For 12 crystals of space group P-6m2, the maximum atomic spin moment and volume per atom were calculated with PBEsol in GPAW, and the table gathers the results.

```json
[
  {"crystal": "Mn4Te3Se", "max. spin moment of an atom (μB)": 3.5, "volume per atom (Å³)": 19.8},
  {"crystal": "Mn2CoAuGe2", "max. spin moment of an atom (μB)": 2.9, "volume per atom (Å³)": 13.8},
  {"crystal": "Sc2CoSnO6", "max. spin moment of an atom (μB)": 2.6, "volume per atom (Å³)": 11.9},
  {"crystal": "Mn2CoCuGe2", "max. spin moment of an atom (μB)": 2.4, "volume per atom (Å³)": 12.2},
  {"crystal": "Fe6SnBi", "max. spin moment of an atom (μB)": 2.4, "volume per atom (Å³)": 14.1},
  {"crystal": "Mn6GePb", "max. spin moment of an atom (μB)": 1.6, "volume per atom (Å³)": 12.8},
  {"crystal": "Co3NiCu3Hg", "max. spin moment of an atom (μB)": 1.6, "volume per atom (Å³)": 12.0},
  {"crystal": "ZrFe6SiGe5", "max. spin moment of an atom (μB)": 1.3, "volume per atom (Å³)": 12.9},
  {"crystal": "Fe2SbSe", "max. spin moment of an atom (μB)": 1.2, "volume per atom (Å³)": 15.6},
  {"crystal": "Ti2Te2O", "max. spin moment of an atom (μB)": 0.6, "volume per atom (Å³)": 19.4},
  {"crystal": "Ru4GeSn", "max. spin moment of an atom (μB)": 0.5, "volume per atom (Å³)": 14.7},
  {"crystal": "TiTa8AlC6", "max. spin moment of an atom (μB)": 0.2, "volume per atom (Å³)": 12.8}
]
```

Sc2CoSnO6 has the smallest volume per atom in the set, 11.9 Å³, while that of Mn4Te3Se is the largest, at 19.8 Å³. Knowing the volume per atom of a crystal here says little about its maximum atomic spin moment. Those that contain cobalt, 4 in all, reach a mean volume per atom of 12.5 Å³, while the remaining crystals average 15.3 Å³.